## Worked example: distance to the site's neighbours, maximum gap near the Fermi level and substitution energy of indium-doped crystals

For this exercise, 8 indium-doped crystals were calculated with r2SCAN in VASP, and the table gives their distance to the site's neighbours, maximum gap near the Fermi level and substitution energy.

```
crystal     crystal structure                      defect  mean distance to neighbours (Å)  max. gap near the Fermi level (eV)  substitution energy (eV)
YF3                 ReO3 type  In-doped, cell of 32 atoms                            2.107                                6.88                     6.528
SiC                    P6_3mc  In-doped, cell of 32 atoms                            2.119                                2.00                     4.534
MgGeO3                    R-3  In-doped, cell of 40 atoms                            2.202                                4.01                     5.586
Pb3O4                    Pbam  In-doped, cell of 28 atoms                            2.214                                1.10                    -0.771
Al5B2As5P2                R3m  In-doped, cell of 42 atoms                            2.546                                0.39                     0.957
PtS                  P4_2/mmc  In-doped, cell of 32 atoms                            2.578                                0.32                     0.240
Cu2HgSiS4              Pmn2_1  In-doped, cell of 32 atoms                            2.648                                0.46                    -0.034
Rb2SnBr6                Fm-3m  In-doped, cell of 36 atoms                            2.681                                1.76                     0.778
```

On the whole, a larger maximum gap near the Fermi level goes with a higher substitution energy in this table. Not every pair follows this. Although In-doped Pb3O4 has a larger maximum gap near the Fermi level than In-doped Al5B2As5P2 (1.10 eV against 0.39 eV), its substitution energy is lower (-0.771 eV against 0.957 eV). The maximum gap near the Fermi level ranges from 0.32 eV for In-doped PtS up to 6.88 eV for In-doped YF3.

These are neutral defects. Their energies are for exchange of atoms with the pure elements.